**Calculated density, formation energy and minimum direct gap of crystals of space group C2/m**

Listed below are 14 crystals of space group C2/m with their density, formation energy and minimum direct gap, as obtained from PBE calculations in CP2K 2026.2. The mean atomic mass derives from the composition alone and was not part of the calculations.

```
crystal	density (g/cm³)	formation energy (eV/atom)	mean atomic mass (u)	minimum direct gap (eV)
MgSnC2N4	3.319	-0.2038	27.9	1.1
Pb4Te2SeS	7.801	-0.4732	149.4	0.6
Pb4SeS3	7.496	-0.5572	125.5	0.5
MgZn2Cd2S5	4.755	-0.6893	54.0	0.8
Sc3AlN4	4.191	-1.7412	27.2	1.4
Si2GeSnO8	5.406	-1.9127	31.3	1.9
Lu2C2O7	6.870	-2.0790	44.2	3.9
Sr4NbBiO8	5.428	-2.4381	55.7	1.2
BaCa3O4	4.137	-2.7467	40.2	3.1
Sr2ZrGeO6	5.575	-2.7475	43.5	3.7
BaZr2O5	5.260	-3.2809	50.0	3.4
LaScO3	5.312	-3.3252	46.4	3.9
Sc2O3	3.474	-3.4292	27.6	4.4
ZrHf4O10	9.828	-3.5054	64.3	3.8
```

Of all entries, ZrHf4O10 has the highest density, 9.828 g/cm³, and MgSnC2N4 the lowest density, 3.319 g/cm³. A higher mean atomic mass mostly goes with a higher density in this set.

An exception is MgZn2Cd2S5: its mean atomic mass is higher than that of Sr2ZrGeO6 (54.0 u against 43.5 u), but its density is lower (4.755 g/cm³ against 5.575 g/cm³). Although the atoms of MgZn2Cd2S5 are heavier than those of Sr2ZrGeO6, MgZn2Cd2S5 has the lower density, because its volume per atom of 18.87 Å³ exceeds the 12.96 Å³ of Sr2ZrGeO6.

Volumes from PBE tend to be slightly larger than measured ones, so the densities are slightly too low. Some of these crystals exist only on paper, and calculations of this kind do not show which of them can be made.